## Calculated shear modulus, volume per atom and Debye temperature of crystals that contain tellurium

Using UPET 0.3.1 at the PET-MAD-S 1.6 level, we calculated the shear modulus, volume per atom and Debye temperature of 10 crystals that contain tellurium. The results are tabulated below. Whether each of these crystals can be made is not something this type of calculation can establish, and some exist only on paper.

```
crystal	structure	shear modulus (GPa)	volume per atom (Å³)	elastic Debye temperature (K)
TeSO6	R-3	158	9.47	818
MoTeO6	P4mm	113	13.71	666
Mg6Te5Se	Cmmm	31	25.45	289
Zn6TeSe3S2	Pm	30	22.55	287
Zn8Te3Se2S3	Pm	29	23.55	276
Sn6Te2Se3S	C2/m	22	28.70	209
AlGa2Cd3Sb3Te3	Cm	20	32.03	203
Zn3Cd3Te4Se2	Pm	19	29.62	196
Mg2Cd3Te3Se2	Cm	14	31.55	181
Pb8Te7Se	C2/m	20	34.44	163
```

At 158 GPa, the shear modulus of TeSO6 is the highest in the set. At the other end, Mg2Cd3Te3Se2 has a shear modulus of 14 GPa. Sorting the table by shear modulus shows the Debye temperature generally increasing as well, with some exceptions. Compare Pb8Te7Se with Zn3Cd3Te4Se2: the former has the higher shear modulus, at 20 GPa against 19 GPa, but its Debye temperature of 163 K is lower than the 196 K of Zn3Cd3Te4Se2.